The table below lists the volume per atom and formation energy of 7 crystals that contain tungsten, calculated with PBEsol in Quantum ESPRESSO.

```
crystal,structure,volume per atom (Å³),formation energy (eV/atom)
AgPtW6,Pm-3,15.6,0.251
W4Mo,R-3m,15.6,-0.002
TiAlW4,Cmmm,15.5,-0.010
Ta2VWSi6Ge2,I4mm,14.1,-0.407
TiCo4W,F-43m,11.6,-0.129
TaVWC2,R3m,11.2,-0.417
Ti3Nb2WN6,Cmmm,9.8,-1.388
```

Taken as a whole, the table shows a tendency for the formation energy to be higher in crystals whose volume per atom is larger. For Ta2VWSi6Ge2 (volume per atom 14.1 Å³, formation energy -0.407 eV/atom) and TiCo4W (volume per atom 11.6 Å³, formation energy -0.129 eV/atom), the tendency fails: the larger volume per atom belongs to Ta2VWSi6Ge2, yet its formation energy is lower.